**Films that contain nickel: calculated density of states near the Fermi level, maximum atomic spin moment and work function**

The following data cover 12 films that contain nickel. For each crystal they give the density of states near the Fermi level, maximum atomic spin moment and work function, calculated with LDA in SIESTA 5.4.2. The crystal structures were relaxed beforehand with PBEsol.

| crystal | crystal structure | film | DOS within 0.2 eV of the Fermi level (states/eV per atom) | max. spin moment of an atom (μB) | work function (eV) |
|---|---|---|---|---|---|
| MnFeNi2(110) | Pmmm | 8.0 Å | 1.364 | 3.481 | 4.8 |
| FeNi3(311) | Cu3Au type | 5.3 Å | 1.175 | 3.104 | 4.5 |
| Fe3Ni2Pt(100) | Cmmm | 5.4 Å | 1.026 | 3.079 | 4.9 |
| FeNi2Pt(110) | Pmmm | 8.4 Å | 1.129 | 3.014 | 5.4 |
| FeCoNi(11-20) | P3m1 | 3.7 Å | 1.406 | 2.969 | 4.4 |
| FeNi2(110) | Pmmm | 8.1 Å | 1.061 | 2.853 | 5.0 |
| Fe2NiPt(110) | Pmmm | 6.3 Å | 0.879 | 2.841 | 5.2 |
| FeNiB(110) | Fmmm | 5.3 Å | 0.822 | 2.807 | 4.6 |
| Fe3NiB2(110) | Fmm2 | 5.4 Å | 0.823 | 2.668 | 4.6 |
| Co2NiCu2(001) | Immm | 18.6 Å | 1.192 | 1.746 | 4.1 |
| NiPd(10-10) | P-3m1 | 6.9 Å | 1.791 | 0.814 | 5.3 |
| Ni3Pd(110) | Pmmm | 8.3 Å | 1.824 | 0.713 | 5.4 |

A mean work function of 5.2 eV is found for the 3 crystals that contain platinum. The other crystals give a mean of 4.7 eV. The table shows no clear relation between the work function and the maximum atomic spin moment.